# Crystals that contain silicon, calculated bulk modulus and transverse speed of sound

Calculated values (rigid-ion Morse, LAMMPS 22 Jul 2025) of the bulk modulus and transverse speed of sound are listed for 14 crystals that contain silicon.

```
crystal,structure,bulk modulus (GPa),transverse speed of sound (km/s)
Li4Si3GeO10,P1,73.49,3.85
ZnSiO3,Amm2,115.97,3.87
ZrSi2GeO8,C2,3.31,2.03
Sr2SiGeO6,Pmma,207.18,4.18
SiO2,P3_221,38.04,3.94
SnSiO4,Fmmm,88.69,2.52
SiO2,rutile,297.26,6.02
Ti2SiGeO8,Imm2,252.51,5.44
Li4SiGeO6,Cm,71.27,3.43
MgZn3Si2Ge2O12,P1,63.38,2.95
Si3Sn2O10,Imm2,50.46,2.94
ZrSi2SnO8,Cm,85.02,2.55
TiSi2GeO8,Pm,280.36,5.38
Mg4SiGe2SnO12,P1,124.84,3.54
```

The highest bulk modulus belongs to SiO2 (rutile), at 297.26 GPa. The lowest belongs to ZrSi2GeO8, at 3.31 GPa. The bulk modulus tends to be higher where the transverse speed of sound is higher. SiO2 (P3_221) and SnSiO4 go against this. SiO2 (P3_221) has the higher transverse speed of sound (3.94 km/s against 2.52 km/s), yet its bulk modulus is lower: 38.04 GPa against 88.69 GPa.